Computed density and band gap of crystals that contain tellurium

The following density and band gap of 12 crystals that contain tellurium were calculated with VASP at the r2SCAN level.

| crystal | structure | density (g/cm³) | band gap (eV) |
|---|---|---|---|
| ZnCdTe2 | P-4m2 | 5.65 | 1.339 |
| Zn3CdTe2Se2 | Cmm2 | 5.53 | 1.231 |
| Zn2Cd2TeSe3 | Cm | 5.51 | 0.829 |
| GePbTe2 | Pm | 6.76 | 0.789 |
| Hg2TeSe | P4/mmm | 9.67 | 0.000 |
| CuAsTe2 | R-3m | 7.09 | 0.000 |
| Ge2Sb2Te4S | Cm | 5.54 | 0.242 |
| Sn2Pb2Te3Se | Pmmm | 7.15 | 0.000 |
| FeTe | NiAs type | 7.63 | 0.000 |
| CdHg4Te5 | Imm2 | 7.26 | 0.000 |
| Cu3Te2 | P4mm | 7.55 | 0.000 |
| Zn5Te4Se | I-4m2 | 5.57 | 1.648 |

A larger band gap generally goes with a lower density across these crystals. The tendency does not hold for Zn5Te4Se and Zn2Cd2TeSe3. With a larger band gap (1.648 eV against 0.829 eV), Zn5Te4Se still has a higher density (5.57 g/cm³ against 5.51 g/cm³). ZnCdTe2 is also an exception: its band gap of 1.339 eV is larger than the 0.242 eV of Ge2Sb2Te4S, yet its density of 5.65 g/cm³ is higher than that of Ge2Sb2Te4S (5.54 g/cm³). The 4 crystals that contain zinc have a mean density of 5.57 g/cm³, the others one of 7.33 g/cm³. Hg2TeSe has the highest density in the table (9.67 g/cm³), and Zn2Cd2TeSe3 has the lowest density (5.51 g/cm³).